Calculated distance to the site's neighbours and change in volume per atom for a set of bismuth-doped crystals that contain carbon

Calculations with PBEsol in GPAW provided the distance to the site's neighbours and change in volume per atom of the 12 bismuth-doped crystals that contain carbon collected in the following table.

\begin{tabular}{lrrrr}
\hline
crystal & crystal structure & defect & mean distance to neighbours (Å) & change in volume (\%) \\
\hline
Si2Ge9C & P3m1 & Bi-doped, cell of 36 atoms & 2.690 & 2.4 \\
Si2Ge2SnC & P3m1 & Bi-doped, cell of 24 atoms & 2.669 & 3.0 \\
Si4Ge3Sn2C3 & P3m1 & Bi-doped, cell of 36 atoms & 2.413 & 1.5 \\
TaNbW2C4 & P3m1 & Bi-doped, cell of 32 atoms & 2.406 & 3.1 \\
WC & WC type & Bi-doped, cell of 36 atoms & 2.370 & 2.3 \\
Si3Ge2SnC2 & R3m & Bi-doped, cell of 32 atoms & 2.333 & 1.9 \\
TaNbC2 & P-6m2 & Bi-doped, cell of 32 atoms & 2.315 & 2.8 \\
Ti2TaSi3C6 & P3m1 & Bi-doped, cell of 36 atoms & 2.275 & 2.2 \\
Si2GeSnC2 & I-4m2 & Bi-doped, cell of 30 atoms & 2.275 & 1.5 \\
SiGe5Sn3C9 & P31m & Bi-doped, cell of 36 atoms & 2.238 & 1.1 \\
TiSiC2 & P3m1 & Bi-doped, cell of 36 atoms & 2.220 & 2.2 \\
Si3PbC4 & P3m1 & Bi-doped, cell of 32 atoms & 2.215 & 3.9 \\
\hline
\end{tabular}

The values given here reveal no systematic dependence of the change in volume per atom on the distance to the site's neighbours. With distances to the site's neighbours of 2.220 Å and 2.215 Å, Bi-doped TiSiC2 and Bi-doped Si3PbC4 are nearly alike in this respect. Their changes in volume per atom, however, are 2.2 % and 3.9 % respectively. The change in volume per atom ranges from 1.1 % for Bi-doped SiGe5Sn3C9 to 3.9 % for Bi-doped Si3PbC4.